We start from a table of 8 crystals that contain lead. The columns give the minimum direct gap and effective electron mass, which were obtained from PBE calculations run in CP2K. Before these calculations, the crystal structures had been relaxed with LDA. The mean atomic mass needs no calculation of the electronic structure. The formula is enough to give it.

| crystal | minimum direct gap (eV) | electron mass (mₑ) | mean atomic mass (u) |
|---|---|---|---|
| Cs2SnPbI6 (Pmc2_1) | 2.2 | 0.503 | 135.3 |
| BaHf2PbO6 (P4/mmm) | 3.8 | 0.761 | 79.8 |
| SrHf2PbO6 (Amm2) | 3.9 | 0.959 | 74.8 |
| ZrSnPb2O6 (P4/mmm) | 2.4 | 0.268 | 72.0 |
| Sr2HfPbO6 (I4/m) | 2.8 | 0.415 | 65.7 |
| Sr2HfPbO6 (Amm2) | 1.8 | 0.262 | 65.7 |
| BaSrZrPbO6 (Pmmm) | 2.2 | 0.300 | 61.9 |
| SrTiSnPbO6 (I-4) | 2.8 | 0.632 | 55.7 |

The largest effective electron mass in the table belongs to SrHf2PbO6 (0.959 mₑ). The smallest belongs to Sr2HfPbO6 (Amm2) (0.262 mₑ). There is a clear tendency here: where the minimum direct gap is larger, the effective electron mass is usually larger too. Compare ZrSnPb2O6 and Cs2SnPbI6. ZrSnPb2O6 has the larger minimum direct gap, 2.4 eV against 2.2 eV. But its effective electron mass, 0.268 mₑ, is smaller than the 0.503 mₑ of Cs2SnPbI6.